**Computed density of states near the Fermi level and surface energy for films with (001) faces**

Using SIESTA 5.4.2 at the PBEsol level, we obtained the density of states near the Fermi level and surface energy of 10 films with (001) faces, as listed below.

| crystal | crystal structure | film | DOS within 0.2 eV of the Fermi level (states/eV per atom) | surface energy (J/m²) |
|---|---|---|---|---|
| AuSn2Sb2(001) | C2/c | 6.5 Å | 0.3 | 0.530 |
| In5Ag2(001) | C2/m | 21.3 Å | 0.4 | 0.610 |
| TiN(001) | rock salt | 10.5 Å | 0.4 | 1.572 |
| VO2(001) | rutile | 4.2 Å | 0.4 | 1.758 |
| Ni2SiGe(001) | P2_1/m | 11.3 Å | 0.4 | 1.781 |
| TaSb2(001) | C2/m | 7.1 Å | 0.7 | 1.933 |
| ZrPt(001) | Cmcm | 12.8 Å | 0.7 | 2.261 |
| HfNi(001) | Cmcm | 8.0 Å | 0.8 | 2.464 |
| Nb(001) | bcc | 4.9 Å | 0.9 | 2.604 |
| TiSi(001) | Pnma | 19.9 Å | 0.6 | 2.796 |

Nb(001) shows the highest density of states near the Fermi level in the set, 0.9 states/eV per atom, and AuSn2Sb2(001) the lowest, 0.3 states/eV per atom. Across the table, density of states near the Fermi level and surface energy broadly rise together. For HfNi(001) and TiSi(001), the trend does not hold: the density of states near the Fermi level is 0.8 states/eV per atom for HfNi(001) and 0.6 states/eV per atom for TiSi(001), whereas the surface energy is 2.464 J/m² and 2.796 J/m², respectively, so the surface energy of HfNi(001) is lower.